### Computed maximum zone-centre phonon frequency without LO shift, minimum optical phonon frequency and density for a set of crystals that contain magnesium

The following table holds the maximum zone-centre phonon frequency without LO shift, minimum optical phonon frequency and density of 12 crystals that contain magnesium. The values come from calculations in MACE with MACE-MPA-0+D3(BJ). Unlike the other columns, the mean atomic mass comes directly from the formula.

| crystal | max. phonon at Γ, no LO shift (cm⁻¹) | mean atomic mass (u) | min. optical phonon at Γ (cm⁻¹) | density (g/cm³) |
|---|---|---|---|---|
| MgCl2 (R-3m) | 325 | 31.74 | 155 | 2.4 |
| MgZnCl4 (C2/m) | 307 | 38.58 | 90 | 3.0 |
| Mg3Zn2Be3S8 (C2/m) | 679 | 30.45 | -64 | 3.1 |
| Mg2TeS (P3m1) | 337 | 52.07 | 60 | 3.1 |
| MgSc4ZnO8 (F-43m) | 604 | 28.39 | 112 | 3.9 |
| Mg4ZnO5 (C2/m) | 563 | 24.26 | 143 | 4.3 |
| Mg3ZnO4 (P4/mmm) | 568 | 25.29 | 139 | 4.4 |
| MgZnTe2 (P3m1) | 257 | 86.22 | 37 | 4.6 |
| MgZnCdSe3 (P3m1) | 309 | 73.17 | 30 | 4.7 |
| MgZn5O6 (R3) | 525 | 37.27 | 97 | 5.1 |
| Mg2PbI6 (R3m) | 294 | 113.02 | 15 | 5.2 |
| MgHfO3 (R32) | 679 | 50.16 | 137 | 7.2 |

- Across the table, the maximum zone-centre phonon frequency without LO shift mostly decreases as the mean atomic mass increases.
- MgHfO3 and Mg4ZnO5 depart from this tendency. The mean atomic mass of MgHfO3 is higher (50.16 u against 24.26 u), but its maximum zone-centre phonon frequency without LO shift is higher (679 cm⁻¹ against 563 cm⁻¹).
- Averaged over the 5 crystals that contain oxygen, the maximum zone-centre phonon frequency without LO shift is 588 cm⁻¹. For the remaining crystals it is 358 cm⁻¹.

Imaginary phonon frequencies are reported in the table as negative values. Where they occur, the structure is not stable in this form.